Iron-doped crystals: distance to the site's neighbours and change in volume per atom

For 11 iron-doped crystals we calculated the distance to the site's neighbours and change in volume per atom with PET-OMat-S in UPET 0.3.1, and the results are gathered in the table below.

```json
[
  {"crystal": "AlCu", "crystal structure": "C2/m", "defect": "Fe-doped, cell of 30 atoms", "mean distance to neighbours (Å)": 2.683, "change in volume (%)": -0.819},
  {"crystal": "CoRh", "crystal structure": "Amm2", "defect": "Fe-doped, −1.2% biaxial strain in the (10-10) plane, cell of 32 atoms", "mean distance to neighbours (Å)": 2.587, "change in volume (%)": -0.061},
  {"crystal": "TiCo", "crystal structure": "CsCl type", "defect": "Fe-doped, cell of 32 atoms", "mean distance to neighbours (Å)": 2.568, "change in volume (%)": -0.272},
  {"crystal": "Ti3IrSi4", "crystal structure": "Pm", "defect": "Fe-doped, cell of 32 atoms", "mean distance to neighbours (Å)": 2.461, "change in volume (%)": -0.884},
  {"crystal": "Co3Ni2Si10", "crystal structure": "Immm", "defect": "Fe-doped, cell of 30 atoms", "mean distance to neighbours (Å)": 2.311, "change in volume (%)": 0.193},
  {"crystal": "Mg4NiO5", "crystal structure": "C2/m", "defect": "Fe-doped, cell of 50 atoms", "mean distance to neighbours (Å)": 2.165, "change in volume (%)": 0.517},
  {"crystal": "MgZnO2", "crystal structure": "Pmn2_1", "defect": "Fe-doped, +1% biaxial strain in the (001) plane, cell of 32 atoms", "mean distance to neighbours (Å)": 2.048, "change in volume (%)": 0.247},
  {"crystal": "MgZn3O4", "crystal structure": "P3m1", "defect": "Fe-doped, cell of 32 atoms", "mean distance to neighbours (Å)": 2.039, "change in volume (%)": 0.434},
  {"crystal": "BaSrTi2O6", "crystal structure": "Cm", "defect": "Fe-doped, cell of 30 atoms", "mean distance to neighbours (Å)": 2.036, "change in volume (%)": -0.703},
  {"crystal": "Si7Ge2SnC6", "crystal structure": "Pm", "defect": "Fe-doped, cell of 32 atoms", "mean distance to neighbours (Å)": 2.007, "change in volume (%)": -0.918},
  {"crystal": "Nb2Cr2CN", "crystal structure": "P4mm", "defect": "Fe-doped, cell of 24 atoms", "mean distance to neighbours (Å)": 1.938, "change in volume (%)": -0.126}
]
```

The distance to the site's neighbours does not follow the change in volume per atom in any recognisable pattern across this set. For the 3 crystals that contain magnesium, the change in volume per atom averages 0.399 %, whereas the other crystals come to -0.449 % on average. Fe-doped Mg4NiO5 shows the largest change in volume per atom in this set, 0.517 %, and Fe-doped Si7Ge2SnC6 the smallest, -0.918 %.